## Calculated formation energy and band gap for crystals of space group P222_1

PBEsol calculations in VASP supply the formation energy and band gap for the 11 crystals of space group P222_1 of this table. Measured band gaps are usually larger than those calculated with PBEsol.

| crystal | formation energy (eV/atom) | band gap (eV) |
|---|---|---|
| Mg4HfTiO8 | -3.07 | 3.6 |
| BC2N | -0.26 | 2.0 |
| MgZnCd2S4 | -0.86 | 1.7 |
| Sc2CuAgS4 | -1.13 | 1.3 |
| Mg4HfTiS8 | -1.42 | 1.0 |
| AlInAu2S4 | -0.44 | 0.6 |
| GaC2N | 0.63 | 0.6 |
| AlC2N | 0.37 | 0.5 |
| PC2N | 0.81 | 0.0 |
| In2AgAuS4 | -0.36 | 0.0 |
| In4Sb2AsP | -0.10 | 0.0 |

The band gap follows no single direction along BC2N 2.0 eV, AlC2N 0.5 eV, GaC2N 0.6 eV, where only one element changes down its group. Crystals with a larger band gap tend to have a lower formation energy, though not in every case. Compared with In2AgAuS4, GaC2N has the larger band gap (0.6 eV against 0.0 eV) and still the higher formation energy (0.63 eV/atom against -0.36 eV/atom). For the 3 crystals that contain magnesium, the mean band gap comes to 2.1 eV. For the others it comes to 0.6 eV.